Table of transverse speed of sound, density, shear modulus and elastic constant C44 for crystals that contain selenium

For 9 crystals that contain selenium, the transverse speed of sound, density, shear modulus and elastic constant C44 were calculated with PBE+D3(BJ), using SIESTA, and are listed below.

| crystal | structure | transverse speed of sound (km/s) | density (g/cm³) | shear modulus (GPa) | C44 (GPa) |
|---|---|---|---|---|---|
| CdSe | P3_221 | 1.7 | 6.764 | 19 | 17.68 |
| ZnCdHgSe3 | P3m1 | 1.5 | 6.177 | 14 | 11.60 |
| Mg3Ag2Se4 | P-43m | 1.0 | 4.358 | 4 | 2.19 |
| CdSe | wurtzite | 1.5 | 5.450 | 12 | 10.04 |
| ZnHgTeSe | P3m1 | 1.4 | 6.705 | 14 | 11.56 |
| ZnCdSe2 | P3m1 | 1.8 | 5.367 | 17 | 15.08 |
| ZnSe | wurtzite | 2.2 | 5.144 | 25 | 23.09 |
| MgSe | wurtzite | 2.1 | 3.245 | 14 | 13.54 |
| Cd2TeSe | P3m1 | 1.3 | 5.742 | 10 | 9.37 |

Crystals with a higher transverse speed of sound tend to have a higher elastic constant C44. Compared with CdSe (P3_221), MgSe has a higher transverse speed of sound (2.1 km/s against 1.7 km/s) but an elastic constant C44 that is lower (13.54 GPa against 17.68 GPa). This pair runs against the tendency. The transverse speed of sound ranges from 1.0 km/s for Mg3Ag2Se4 to 2.2 km/s for ZnSe.